Computed Fermi velocity and density of states near the Fermi level for crystals with the Heusler structure that contain tin

Calculations with r2SCAN in VASP 6.6.1 yield the Fermi velocity and density of states near the Fermi level of the 9 crystals with the Heusler structure that contain tin in the table. The geometries come from an earlier relaxation with PBE.

| crystal | mean Fermi velocity (×10⁵ m/s) | DOS within 0.2 eV of the Fermi level (states/eV per atom) |
|---|---|---|
| LiPd2Sn | 9.0 | 0.39 |
| Ag2AuSn | 11.7 | 0.28 |
| AuPt2Sn | 9.6 | 0.41 |
| Cu2AuSn | 11.4 | 0.26 |
| CoAg2Sn | 2.1 | 1.41 |
| Ni2AuSn | 6.8 | 0.52 |
| VCo2Sn | 1.8 | 0.80 |
| VNi2Sn | 2.3 | 1.03 |
| NiAg2Sn | 6.5 | 0.51 |

The density of states near the Fermi level of CoAg2Sn, 1.41 states/eV per atom, is the highest in the table, and that of Cu2AuSn, 0.26 states/eV per atom, is the lowest. On the whole, the Fermi velocity falls as the density of states near the Fermi level rises, though not in every case. A counterexample is Ag2AuSn, whose density of states near the Fermi level of 0.28 states/eV per atom is higher than the 0.26 states/eV per atom of Cu2AuSn, while its Fermi velocity, 11.7 ×10⁵ m/s, is higher than the 11.4 ×10⁵ m/s found for Cu2AuSn. For the 4 crystals that contain gold, the density of states near the Fermi level averages 0.37 states/eV per atom. The remaining crystals average 0.83 states/eV per atom.